**Computed maximum atomic spin moment and gap between filled and empty levels of vanadium-doped crystals**

The table lists the maximum atomic spin moment and gap between filled and empty levels of 14 vanadium-doped crystals, calculated with PBE in Quantum ESPRESSO 7.5.

```
crystal    crystal structure                            defect  max. spin moment of an atom (μB)  gap between filled and empty levels (eV)
Sn2Se3S                    –  V-doped, sheet, cell of 36 atoms                               1.0                                     0.000
Mn2CrO6                    –  V-doped, sheet, cell of 36 atoms                               2.5                                     0.000
SrCaW2O8                 I-4         V-doped, cell of 24 atoms                               0.2                                     0.000
Na2WO4                spinel         V-doped, cell of 28 atoms                               0.2                                     0.000
LiMnCoO4                Imma         V-doped, cell of 28 atoms                               2.5                                     0.000
HfGeSn2N4                 Cm         V-doped, cell of 32 atoms                               0.6                                     0.000
Zr2BrN2Cl                  –  V-doped, sheet, cell of 24 atoms                               0.7                                     0.000
CrGeTe3                    –  V-doped, sheet, cell of 30 atoms                               3.1                                     0.017
NbSi2BiO8              I-4m2         V-doped, cell of 36 atoms                               0.3                                     0.028
CsLiTeO4                 I-4         V-doped, cell of 28 atoms                               0.2                                     0.095
HgTe                  P3_121         V-doped, cell of 24 atoms                               2.4                                     0.179
HfTiO4                 I-4m2         V-doped, cell of 30 atoms                               0.7                                     0.181
HfGeO4                I4_1/a         V-doped, cell of 24 atoms                               0.9                                     0.526
HfSi2SnO8              I-4m2         V-doped, cell of 48 atoms                               0.9                                     0.886
```

For the 3 crystals that contain tellurium, the maximum atomic spin moment averages 1.9 μB. The rest average 1.0 μB. In this set the gap between filled and empty levels does not follow the maximum atomic spin moment in any clear way.